The values below are calculated with rSCAN in GPAW and cover the formation energy and mean nearest-neighbour distance of 11 crystals that contain copper.

```
crystal,structure,formation energy (eV/atom),mean nearest-neighbour distance (Å)
CuSn2,fluorite,0.1056,2.7846
Li2CuHgSb2,P3m1,-0.3190,2.7261
Cu3SbS4,I-43m,0.2313,2.4715
CuRu,WC type,0.3344,2.6162
TlCuTe2,P-4m2,-0.1805,2.6635
Cu2Ru,CdI2 type,0.2023,2.5536
TiCu2,P6/mmm,-0.1044,2.4662
LaCu2,P6/mmm,-0.1981,2.7070
CuBSe2,I-42d,-0.1835,2.1619
LiCuSb,P6_3mc,-0.3000,2.6411
TlCuS2,P-4m2,-0.3452,2.3751
```

The formation energy ranges from -0.3452 eV/atom for TlCuS2 to 0.3344 eV/atom for CuRu. The mean nearest-neighbour distance and the formation energy show no clear relation in this table. Close agreement in mean nearest-neighbour distance, 2.4715 Å for Cu3SbS4 and 2.4662 Å for TiCu2, comes with a clear difference in formation energy, 0.2313 eV/atom and -0.1044 eV/atom.